## A table of density and basal-plane thermal expansion coefficient at 300 K for crystals of two elements

Below are the density and basal-plane thermal expansion coefficient at 300 K of 7 crystals of two elements, obtained from PET-OMAD-S calculations in UPET 0.3.1.

```
crystal           density (g/cm³)  basal-plane thermal expansion coefficient at 300 K (×10⁻⁶/K)
Li3P (P6_3/mmc)             1.501                                                          25.9
CdS (P6_3mc)                4.847                                                           2.1
InAs (NiAs type)            6.836                                                          21.2
AlRu (NiAs type)            7.726                                                           7.3
MoGe2 (I4/mmm)              9.019                                                           9.4
ScAu2 (I4/mmm)             13.648                                                          12.4
TaPd (P4/mmm)              15.160                                                          12.9
```

Between the density and the basal-plane thermal expansion coefficient at 300 K of these crystals there is no clear connection. At the top of the basal-plane thermal expansion coefficient at 300 K scale stands Li3P with 25.9 ×10⁻⁶/K, at the bottom CdS with 2.1 ×10⁻⁶/K.